**Calculated mean nearest-neighbour distance, band gap and effective electron mass of crystals that contain oxygen**

The mean nearest-neighbour distance, band gap and effective electron mass of 19 crystals that contain oxygen have been calculated with PBE, using GPAW 26.7.0. The results are collected in the following table.

| crystal | structure | mean nearest-neighbour distance (Å) | band gap (eV) | electron mass (mₑ) |
|---|---|---|---|---|
| LiGaO2 | P4/mmm | 1.96 | 0.426 | 0.12 |
| SrCu2O2 | I4_1/amd | 1.98 | 1.758 | 1.25 |
| Sr3HfTi2O9 | P4/mmm | 2.14 | 1.791 | 0.66 |
| BaSrTi2O6 | P4mm | 2.08 | 1.837 | 0.64 |
| SrTiO3 | I4/mcm | 2.11 | 1.920 | 0.62 |
| Na2TaNbO6 | P4/m | 2.10 | 1.942 | 0.43 |
| MgHfO3 | R3m | 2.01 | 1.946 | 0.41 |
| Ba3ZrTi2O9 | Pmm2 | 2.13 | 2.117 | 0.76 |
| BaSrTi2O6 | Pm | 2.06 | 2.172 | 0.76 |
| Na3SbO4 | P2/c | 2.13 | 2.222 | 0.38 |
| BaCaYBiO6 | F-43m | 2.29 | 2.229 | 0.39 |
| CaZrTiPbO6 | F-43m | 2.15 | 2.509 | 0.68 |
| SiGe3O8 | P3m1 | 1.69 | 2.815 | 0.38 |
| ZrMo2O8 | C2/c | 1.84 | 2.824 | 1.65 |
| K2Si2Pb2O7 | P-3 | 1.93 | 3.148 | 0.56 |
| LaY2ScO6 | P3m1 | 2.25 | 3.535 | 1.32 |
| LuScO3 | P3m1 | 2.16 | 3.559 | 1.04 |
| ZrHfSi2O8 | P2 | 1.83 | 3.687 | 1.63 |
| HfO2 | fluorite | 2.21 | 3.723 | 0.86 |

For BaCaYBiO6 a mean nearest-neighbour distance of 2.29 Å was obtained, the largest in the set, and for SiGe3O8 one of 1.69 Å, the smallest. Across these crystals, the mean nearest-neighbour distance gives no clear indication of the band gap. For Sr3HfTi2O9 and LuScO3, the mean nearest-neighbour distances of 2.14 Å and 2.16 Å are close, whereas the band gaps, 1.791 eV and 3.559 eV, are not.